Calculated density of states near the Fermi level, work function and surface energy of films with (100) faces

The entries of the following table give the density of states near the Fermi level, work function and surface energy of 15 films with (100) faces, as computed with PBE in VASP 6.6.1.

| crystal | crystal structure | film | DOS within 0.2 eV of the Fermi level (states/eV per atom) | work function (eV) | surface energy (J/m²) |
|---|---|---|---|---|---|
| LiTiO2(100) | I4_1/amd | 6.1 Å | 0.2 | 2.4 | 0.9 |
| Cu2Sb(100) | P4/nmm | 4.0 Å | 0.8 | 4.8 | 0.6 |
| LaNiSi(100) | I4_1md | 8.4 Å | 0.8 | 3.2 | 1.3 |
| YSi(100) | Cmcm | 4.3 Å | 0.7 | 3.6 | 1.6 |
| Ga5Mo2(100) | P4/mbm | 4.6 Å | 0.5 | 4.3 | 1.3 |
| NiPdSi2(100) | Pmn2_1 | 8.5 Å | 0.4 | 4.7 | 1.5 |
| VAl3(100) | I4/mmm | 9.4 Å | 0.6 | 4.4 | 1.9 |
| IrO2(100) | P4_2/mnm | 6.8 Å | 0.8 | 6.3 | 1.9 |
| TiAlPdAs(100) | Pmn2_1 | 3.6 Å | 0.7 | 4.2 | 1.1 |
| KZn2Ga2(100) | P4/nmm | 6.7 Å | 0.5 | 3.1 | 0.5 |
| Hf3Ti2N5(100) | C2/m | 18.2 Å | 0.4 | 4.1 | 2.5 |
| ZrNiGe2(100) | Pmn2_1 | 3.9 Å | 0.6 | 4.4 | 1.1 |
| GaAu(100) | Pnma | 15.5 Å | 0.3 | 4.3 | 0.8 |
| Ni2Au(100) | C2/m | 13.1 Å | 1.5 | 5.1 | 0.9 |
| Al3Ga(100) | P2_1/m | 13.3 Å | 0.4 | 4.2 | 0.6 |

Among all entries, the highest surface energy is found for Hf3Ti2N5(100) and the lowest surface energy for KZn2Ga2(100), with values of 2.5 J/m² and 0.5 J/m² respectively. Comparing the work function with the surface energy across the table reveals no clear trend. The 4 crystals that contain gallium have a mean surface energy of 0.8 J/m², while the mean for the remaining crystals is 1.4 J/m².